Longitudinal speed of sound, Young's modulus, volume per atom and Debye temperature of crystals that contain yttrium

What follows is a table of 13 crystals that contain yttrium. The longitudinal speed of sound, Young's modulus, volume per atom and Debye temperature given for each were calculated in MACE with MACE-MPA-0.

```json
[
  {"crystal": "LuYSi2O7 (C2/m)", "longitudinal speed of sound (km/s)": 6.74, "Young's modulus (GPa)": 165.84, "volume per atom (Å³)": 13.071, "elastic Debye temperature (K)": 504.1},
  {"crystal": "YNbO4 (P2_1/c)", "longitudinal speed of sound (km/s)": 7.38, "Young's modulus (GPa)": 200.79, "volume per atom (Å³)": 13.626, "elastic Debye temperature (K)": 547.3},
  {"crystal": "Y2ScGaN4 (R3m)", "longitudinal speed of sound (km/s)": 7.01, "Young's modulus (GPa)": 210.79, "volume per atom (Å³)": 12.637, "elastic Debye temperature (K)": 537.6},
  {"crystal": "YSc2N3 (P-3m1)", "longitudinal speed of sound (km/s)": 8.88, "Young's modulus (GPa)": 346.81, "volume per atom (Å³)": 12.625, "elastic Debye temperature (K)": 773.8},
  {"crystal": "Y2Pt2SbAs (R3m)", "longitudinal speed of sound (km/s)": 4.01, "Young's modulus (GPa)": 88.86, "volume per atom (Å³)": 22.985, "elastic Debye temperature (K)": 222.1},
  {"crystal": "YSc2GaN4 (P4/mmm)", "longitudinal speed of sound (km/s)": 7.90, "Young's modulus (GPa)": 272.25, "volume per atom (Å³)": 12.172, "elastic Debye temperature (K)": 658.7},
  {"crystal": "Y3Zn2Pd (P4/mmm)", "longitudinal speed of sound (km/s)": 4.14, "Young's modulus (GPa)": 82.01, "volume per atom (Å³)": 22.516, "elastic Debye temperature (K)": 266.8},
  {"crystal": "YScInN3 (Pmmm)", "longitudinal speed of sound (km/s)": 7.35, "Young's modulus (GPa)": 286.86, "volume per atom (Å³)": 13.104, "elastic Debye temperature (K)": 609.8},
  {"crystal": "YAuSn (half-Heusler)", "longitudinal speed of sound (km/s)": 3.91, "Young's modulus (GPa)": 97.30, "volume per atom (Å³)": 25.628, "elastic Debye temperature (K)": 233.0},
  {"crystal": "YGaIn2N4 (Pm)", "longitudinal speed of sound (km/s)": 5.13, "Young's modulus (GPa)": 100.33, "volume per atom (Å³)": 15.481, "elastic Debye temperature (K)": 335.9},
  {"crystal": "YZnPt (I4mm)", "longitudinal speed of sound (km/s)": 3.47, "Young's modulus (GPa)": 53.24, "volume per atom (Å³)": 19.777, "elastic Debye temperature (K)": 173.7},
  {"crystal": "YScB4 (Immm)", "longitudinal speed of sound (km/s)": 9.24, "Young's modulus (GPa)": 353.52, "volume per atom (Å³)": 10.918, "elastic Debye temperature (K)": 854.5},
  {"crystal": "YSc2Cu3O6 (C2/m)", "longitudinal speed of sound (km/s)": 6.18, "Young's modulus (GPa)": 105.19, "volume per atom (Å³)": 14.002, "elastic Debye temperature (K)": 403.3}
]
```

The volume per atom spans a range from 10.918 Å³ for YScB4 up to 25.628 Å³ for YAuSn. A larger volume per atom mostly goes together with a lower Debye temperature in this table, although some crystals depart from this.

YNbO4 is an exception: its volume per atom is larger than that of LuYSi2O7 (13.626 Å³ against 13.071 Å³), yet its Debye temperature is higher, 547.3 K against 504.1 K. The comparison of YScInN3 with Y2ScGaN4 likewise runs against the trend. The volume per atom of YScInN3 is larger (13.104 Å³ versus 12.637 Å³), but its Debye temperature of 609.8 K is higher than the 537.6 K of Y2ScGaN4. The 6 crystals that contain scandium have a mean volume per atom of 12.576 Å³, the others one of 19.012 Å³.